This table shows the formation energy, bulk modulus and Young's modulus of 6 crystals of space group R-3m. None of the values is measured: all were calculated in GPAW with PBE.

| crystal | formation energy (eV/atom) | bulk modulus (GPa) | Young's modulus (GPa) |
|---|---|---|---|
| Ta2NbB6 | -0.6857 | 299.93 | 503.5 |
| TiMo2B6 | -0.5793 | 280.52 | 453.7 |
| ZrTaB2 | -0.5594 | 203.00 | 304.7 |
| LuY2B6 | -0.6110 | 169.17 | 364.0 |
| Al3GaH12 | 0.0680 | 33.43 | 71.2 |
| RbKH2 | -0.1779 | 12.87 | 23.0 |

If we compare the Young's modulus with the formation energy, we see a general tendency for a higher Young's modulus to come with a lower formation energy. The tendency is not without exceptions. Compare TiMo2B6 with LuY2B6: the Young's modulus of TiMo2B6, 453.7 GPa, is higher than the 364.0 GPa of LuY2B6, and yet the formation energy of TiMo2B6, -0.5793 eV/atom, is higher than that of LuY2B6, -0.6110 eV/atom. Of all the crystals listed, Al3GaH12 has the highest formation energy, at 0.0680 eV/atom. The lowest formation energy belongs to Ta2NbB6, at -0.6857 eV/atom.